The table lists work function and density of states near the Fermi level for 9 films with (110) faces. All values were calculated with LDA in Quantum ESPRESSO 7.5. All crystal structures come from an earlier relaxation with r2SCAN.

```
crystal       crystal structure    film  work function (eV)  DOS within 0.2 eV of the Fermi level (states/eV per atom)
TiMoN(110)               I4_1md   7.4 Å                3.82                                                      0.886
TaMoN(110)               P4/nmm  10.8 Å                4.12                                                      0.391
LiRh2As(110)            Heusler   6.2 Å                4.17                                                      0.436
TiRu2Si(110)            Heusler  18.9 Å                4.68                                                      0.257
MgIr2Si(110)            Heusler   8.4 Å                4.76                                                      0.499
NiSi(110)                 P2_13   9.5 Å                4.92                                                      0.407
Ta(110)                     bcc  13.9 Å                4.96                                                      1.322
LaB6(110)                 Pm-3m  11.7 Å                5.09                                                      0.217
RhO2(110)                rutile  12.7 Å                6.80                                                      0.738
```

For work function, RhO2(110) leads with 6.80 eV. TiMoN(110) comes last with 3.82 eV. No clear trend links the density of states near the Fermi level to the work function here.